This table presents the density of states near the Fermi level and defect formation energy of 13 point defects in crystals that contain silicon. The values were computed with r2SCAN using VASP.

```
crystal,crystal structure,defect,DOS within 0.4 eV of the Fermi level (states/eV per atom),defect formation energy (eV)
CoNiSi4,R-3m,"Co vacancy, cell of 23 atoms",0.22,3.081
W2MoSi6,Fmmm,"Si vacancy (next to 3 Mo, 5 Si and 2 W), cell of 26 atoms",0.33,2.805
CoNi3Si8,Pmmm,"Ni vacancy (site 1 of 2), cell of 23 atoms",0.21,2.752
Ti6AlSiC4,P-6m2,"C vacancy (site 2 of 2), cell of 47 atoms",0.34,2.649
Si5C3,P3m1,"Si-on-C antisite (site 2 of 3), cell of 32 atoms",0.13,2.337
Si2Ge5Sn,P3m1,"Ge vacancy (next to 3 Si and 1 Sn), cell of 31 atoms",0.20,1.846
Si2GeSnC2,Cm,"C vacancy (next to 3 Si and 1 Sn), cell of 35 atoms",0.14,1.714
ZrTi3Si8,Amm2,"Si vacancy (next to 2 Si, 4 Ti and 2 Zr), cell of 35 atoms",0.28,0.895
Si3C,P3m1,"C vacancy (site 2 of 2), cell of 31 atoms",0.15,0.665
ZrPt3Si4,Pm,"Pt-on-Si antisite (site 4 of 4), cell of 32 atoms",0.37,-0.106
Si4GeSn3,P3m1,"Ge-on-Si antisite (site 3 of 4), cell of 32 atoms",0.04,-0.118
ThSi2,I4_1/amd,"Si vacancy, cell of 29 atoms",0.62,-0.789
Ti3MoSi4,Pm,"Ti-on-Mo antisite, cell of 32 atoms",0.50,-1.157
```

No clear relation between the density of states near the Fermi level and the defect formation energy appears in this table. Of all the entries, the Co vacancy in CoNiSi4 shows the highest defect formation energy (3.081 eV) and the Ti-on-Mo antisite in Ti3MoSi4 the lowest (−1.157 eV). The defects are neutral, and their energies refer to atoms exchanged with the pure elements.